# Crystals of three elements and their calculated reflectance at 589 nm, extinction coefficient at 193 nm and extinction coefficient at 589 nm

The entries in the table are the reflectance at 589 nm, extinction coefficient at 193 nm and extinction coefficient at 589 nm of 8 crystals of three elements, computed with LAK in VASP. Before these calculations, the structures were relaxed with a different method, r2SCAN. The mean atomic mass is simply obtained from the formula, whereas the other values come from the calculations.

| crystal | structure | mean atomic mass (u) | reflectance at 589 nm (%) | extinction coefficient at 193 nm | extinction coefficient at 589 nm |
|---|---|---|---|---|---|
| Ti3Bi4O12 | I4/mmm | 61.66 | 21 | 1.886 | 0.000 |
| Al3Ga5C6 | Pm | 35.83 | 26 | 2.003 | 0.010 |
| Ti3NbAl12 | Im-3m | 35.02 | 44 | 3.199 | 2.315 |
| ZrHf2N2 | R3m | 95.24 | 48 | 1.570 | 2.636 |
| Fe2CoGe | F-43m | 60.81 | 58 | 1.697 | 3.530 |
| Fe2CoSi | F-43m | 49.68 | 58 | 1.661 | 3.654 |
| Ta3NbAl12 | Im-3m | 59.97 | 66 | 2.972 | 3.197 |
| Ag3Au3Sn2 | Pmm2 | 143.99 | 74 | 1.613 | 4.716 |

The extinction coefficient at 589 nm ranges from 0.000 for Ti3Bi4O12 to 4.716 for Ag3Au3Sn2. There is a general tendency in the table for the extinction coefficient at 589 nm to be higher when the reflectance at 589 nm is higher. The trend does not hold for Ta3NbAl12 and Fe2CoSi. With 66 %, Ta3NbAl12 has the higher reflectance at 589 nm (against 58 % for Fe2CoSi), but its extinction coefficient at 589 nm is lower: 3.197 against 3.654.